The table below lists the mean nearest-neighbour distance and minimum direct gap of 12 crystals of space group P-3m1, calculated with rSCAN in VASP. The mean atomic mass was not a result of the calculations. It follows from the formula.

<table>
<tr><th>crystal</th><th>mean nearest-neighbour distance (Å)</th><th>minimum direct gap (eV)</th><th>mean atomic mass (u)</th></tr>
<tr><td>Cs2PdC2</td><td>2.237</td><td>1.895</td><td>79.3</td></tr>
<tr><td>Y2O3</td><td>2.267</td><td>5.185</td><td>45.2</td></tr>
<tr><td>K2PdC2</td><td>2.102</td><td>1.563</td><td>41.7</td></tr>
<tr><td>YAl2N3</td><td>2.137</td><td>1.796</td><td>30.8</td></tr>
<tr><td>GaInCu2O4</td><td>1.905</td><td>1.486</td><td>47.0</td></tr>
<tr><td>Mg3Sb2</td><td>2.880</td><td>1.694</td><td>63.3</td></tr>
<tr><td>MgBe2As2</td><td>2.387</td><td>2.862</td><td>38.4</td></tr>
<tr><td>Sc2AlN3</td><td>2.161</td><td>2.263</td><td>26.5</td></tr>
<tr><td>Na2PdC2</td><td>1.945</td><td>1.065</td><td>35.3</td></tr>
<tr><td>Zr2HfO6</td><td>2.184</td><td>4.216</td><td>50.8</td></tr>
<tr><td>Rb2PdC2</td><td>2.165</td><td>1.687</td><td>60.3</td></tr>
<tr><td>ScInCu2O4</td><td>1.908</td><td>1.566</td><td>43.9</td></tr>
</table>

The largest mean nearest-neighbour distance in the table was found for Mg3Sb2, at 2.880 Å. The smallest mean nearest-neighbour distance was that of GaInCu2O4, at 1.905 Å. In most cases, the crystals with the larger mean nearest-neighbour distance also showed the larger minimum direct gap. Comparing Mg3Sb2 with Zr2HfO6 gave an exception. Mg3Sb2 had a larger mean nearest-neighbour distance, 2.880 Å against 2.184 Å, and still a minimum direct gap that was smaller, 1.694 eV against 4.216 eV. Zr2HfO6 and Rb2PdC2 had nearly the same mean nearest-neighbour distance (2.184 Å and 2.165 Å) but clearly different minimum direct gaps (4.216 eV and 1.687 eV). Replacing one element by heavier members of its group gave the series Na2PdC2 1.945 Å, K2PdC2 2.102 Å, Rb2PdC2 2.165 Å, Cs2PdC2 2.237 Å. The mean nearest-neighbour distance increased at each step.